For 8 crystals that contain chromium, the volume per atom and elastic constant C12 were calculated with PET-OMAD-S using UPET. The values are given below.

```
crystal	structure	volume per atom (Å³)	C12 (GPa)
Cr2B	I4/mcm	9.12	140.4
CrSi2	P6_222	11.60	70.0
CrIn6O12	R-3	11.98	330.7
CrWO6	P4/mbm	12.19	130.0
CrMoO6	P4/mmm	12.61	48.9
Cr3Sn	Pm-3n	13.22	133.8
CaCrO4	I4_1/amd	13.48	23.9
CaCrS4	I4_1/amd	23.57	11.4
```

The largest volume per atom in the table is found for CaCrS4 (23.57 Å³), and the smallest volume per atom for Cr2B (9.12 Å³). Where a crystal has a higher elastic constant C12 than another, its volume per atom is in most cases smaller. A counterexample is given by Cr3Sn and CrSi2. Although Cr3Sn has the higher elastic constant C12 (133.8 GPa against 70.0 GPa), a larger volume per atom is obtained for it (13.22 Å³ against 11.60 Å³).